Listed here are ionisation energy, electron affinity and minimum direct gap for 15 films with (001) faces. The values were obtained from calculations with HSE06@PBE in GPAW. The calculations were performed on structures relaxed in advance with LDA.

```json
[
  {"crystal": "BaCO3(001)", "crystal structure": "Pnma", "film": "8.9 Å", "ionisation energy (eV)": 5.45, "electron affinity (eV)": 0.556, "minimum direct gap (eV)": 4.89},
  {"crystal": "NaF(001)", "crystal structure": "rock salt", "film": "6.8 Å", "ionisation energy (eV)": 8.63, "electron affinity (eV)": 0.837, "minimum direct gap (eV)": 7.80},
  {"crystal": "Ba2SnO4(001)", "crystal structure": "I4/mmm", "film": "13.2 Å", "ionisation energy (eV)": 5.00, "electron affinity (eV)": 0.940, "minimum direct gap (eV)": 4.15},
  {"crystal": "CaO(001)", "crystal structure": "rock salt", "film": "14.2 Å", "ionisation energy (eV)": 5.30, "electron affinity (eV)": 0.966, "minimum direct gap (eV)": 4.33},
  {"crystal": "HfO2(001)", "crystal structure": "rutile", "film": "6.4 Å", "ionisation energy (eV)": 7.68, "electron affinity (eV)": 1.820, "minimum direct gap (eV)": 5.89},
  {"crystal": "MgSiO3(001)", "crystal structure": "Pnma", "film": "7.1 Å", "ionisation energy (eV)": 8.02, "electron affinity (eV)": 2.725, "minimum direct gap (eV)": 5.30},
  {"crystal": "WPbO4(001)", "crystal structure": "I4_1/a", "film": "8.7 Å", "ionisation energy (eV)": 7.34, "electron affinity (eV)": 3.342, "minimum direct gap (eV)": 4.31},
  {"crystal": "SiO2(001)", "crystal structure": "P4_32_12", "film": "12.0 Å", "ionisation energy (eV)": 9.28, "electron affinity (eV)": 3.530, "minimum direct gap (eV)": 5.80},
  {"crystal": "SiGe(001)", "crystal structure": "Pmma", "film": "22.0 Å, H-capped", "ionisation energy (eV)": 4.79, "electron affinity (eV)": 3.557, "minimum direct gap (eV)": 1.23},
  {"crystal": "Ta2O5(001)", "crystal structure": "C2/m", "film": "3.4 Å", "ionisation energy (eV)": 6.43, "electron affinity (eV)": 3.615, "minimum direct gap (eV)": 2.87},
  {"crystal": "Si5Se2O8(001)", "crystal structure": "–", "film": "9 Å, Se at the surface", "ionisation energy (eV)": 7.21, "electron affinity (eV)": 3.739, "minimum direct gap (eV)": 3.52},
  {"crystal": "AlGaInN3(001)", "crystal structure": "P2_1", "film": "14.6 Å", "ionisation energy (eV)": 6.92, "electron affinity (eV)": 3.972, "minimum direct gap (eV)": 2.95},
  {"crystal": "TaNO(001)", "crystal structure": "P2_1/c", "film": "7.6 Å", "ionisation energy (eV)": 7.63, "electron affinity (eV)": 4.483, "minimum direct gap (eV)": 3.16},
  {"crystal": "PdPtSe2S2(001)", "crystal structure": "P2_1/c", "film": "8.4 Å", "ionisation energy (eV)": 5.25, "electron affinity (eV)": 4.684, "minimum direct gap (eV)": 0.80},
  {"crystal": "ZnSnO3(001)", "crystal structure": "C2/m", "film": "17.4 Å", "ionisation energy (eV)": 9.10, "electron affinity (eV)": 5.959, "minimum direct gap (eV)": 3.14}
]
```

ZnSnO3(001) shows the largest electron affinity of the table and BaCO3(001) the smallest. Crystals with a larger minimum direct gap mostly have a smaller electron affinity. One exception is given by SiO2(001) and Ba2SnO4(001), with values of minimum direct gap of 5.80 eV and 4.15 eV and values of electron affinity of 3.530 eV and 0.940 eV. Here the crystal with the larger minimum direct gap, SiO2(001), has the larger electron affinity. Values of electron affinity of 0.966 eV for CaO(001) and 3.342 eV for WPbO4(001) are found, despite nearly equal values of minimum direct gap of 4.33 eV and 4.31 eV.